Table of effective hole mass and minimum direct gap for crystals that contain aluminium

Listed here are the effective hole mass and minimum direct gap of 15 crystals that contain aluminium. Each value was computed with r2SCAN in GPAW. The geometries come from an earlier relaxation with PBEsol.

| crystal | structure | hole mass (mₑ) | minimum direct gap (eV) |
|---|---|---|---|
| AlGa2InSb4 | Pm | 0.099 | 0.69 |
| AlGa2As3 | I-4m2 | 0.173 | 1.42 |
| AlSb | zinc blende | 0.204 | 2.08 |
| Al4SbAs3 | Amm2 | 0.251 | 1.17 |
| AlGaInP3 | Imm2 | 0.265 | 1.90 |
| AlInP2 | R3m | 0.284 | 2.14 |
| Al2InP3 | I-4m2 | 0.314 | 2.14 |
| Al2Ga4AsP5 | Cm | 0.323 | 1.83 |
| InAlN2 | P3m1 | 0.488 | 1.37 |
| Al2Ga5InN8 | I-4m2 | 0.495 | 2.28 |
| ScAlO3 | R3c | 1.104 | 5.42 |
| LuAlO3 | P6_3/mmc | 1.207 | 4.58 |
| VAlO4 | I4_1/a | 1.491 | 2.35 |
| AlGaIn2O6 | R3 | 1.956 | 3.00 |
| TaAlO4 | I-4m2 | 2.687 | 3.00 |

Of these crystals, TaAlO4 has the largest effective hole mass, at 2.687 mₑ. AlGa2InSb4 has the smallest effective hole mass, at 0.099 mₑ. The minimum direct gap and the effective hole mass tend to go together. A larger minimum direct gap usually comes with a larger effective hole mass.

An exception is AlSb. It has a larger minimum direct gap than InAlN2 (2.08 eV and 1.37 eV), yet a smaller effective hole mass (0.204 mₑ and 0.488 mₑ). The mean effective hole mass is 1.689 mₑ for the 5 crystals that contain oxygen and 0.290 mₑ for the rest.